Table of band gaps for crystals of space group P-3m1 that contain oxygen

This table covers 11 crystals of space group P-3m1 that contain oxygen. It gives their band gaps, calculated with WC. The program was FLEUR. Before these calculations, the structures were relaxed with PBE. The mean atomic mass is not a calculated result. It follows from the formula.

| crystal | mean atomic mass (u) | band gap (eV) |
|---|---|---|
| La2O3 | 65 | 3.77 |
| Lu2O3 | 80 | 3.75 |
| LaScAl2O6 | 33 | 3.41 |
| ScAl2GaO6 | 26 | 3.14 |
| LaScO3 | 46 | 2.96 |
| CsAg3O2 | 81 | 1.39 |
| KAg3O2 | 66 | 1.24 |
| AlGaCu2O4 | 36 | 1.18 |
| In2O3 | 56 | 0.46 |
| Ta2NbO6 | 61 | 0.00 |
| Mg3SeO2 | 31 | 0.00 |

There is no clear link between the mean atomic mass and the band gap in these data. Crystals that contain lanthanum: 3 entries, mean band gap 3.38 eV. All others: mean band gap 1.40 eV. A close mean atomic mass does not imply a close band gap. For La2O3 the values are 65 u and 3.77 eV. For KAg3O2 they are 66 u and 1.24 eV.